For each of 12 films that contain gold, the density of states near the Fermi level and mean nearest-neighbour distance given in the table were obtained from PBEsol calculations carried out with Quantum ESPRESSO 7.5.

| crystal | crystal structure | film | DOS within 0.2 eV of the Fermi level (states/eV per atom) | mean nearest-neighbour distance (Å) |
|---|---|---|---|---|
| Hf2Au(001) | I4/mmm | 17.3 Å | 1.085 | 2.925 |
| Y3AgAu(100) | – | 8 Å, Ag at the surface | 1.226 | 2.910 |
| Y3Au2(100) | – | 8 Å, Au at the surface | 1.164 | 2.904 |
| YAuPb(110) | half-Heusler | 9.5 Å | 0.489 | 2.866 |
| LaAu2(10-11) | P6/mmm | 8.1 Å | 0.750 | 2.840 |
| AgAu2(010) | Immm | 4.1 Å | 0.328 | 2.816 |
| TiAu4(100) | I4/m | 6.5 Å | 0.780 | 2.751 |
| ZrAuPd(110) | – | 10 Å, Pd at the surface | 0.556 | 2.723 |
| CuAu2(0001) | P-3m1 | 13.3 Å | 0.290 | 2.644 |
| CuAuSn2(010) | Imm2 | 15.7 Å | 0.433 | 2.628 |
| AuO2(001) | – | 7 Å, Au at the surface | 1.079 | 2.087 |
| Cu2AuO6(001) | – | 7 Å, Cu at the surface | 1.764 | 1.967 |

No clear relation between mean nearest-neighbour distance and density of states near the Fermi level is apparent in this table. Cu2AuO6(001) shows the highest density of states near the Fermi level in the set, 1.764 states/eV per atom, while the lowest density of states near the Fermi level, 0.290 states/eV per atom, is found for CuAu2(0001).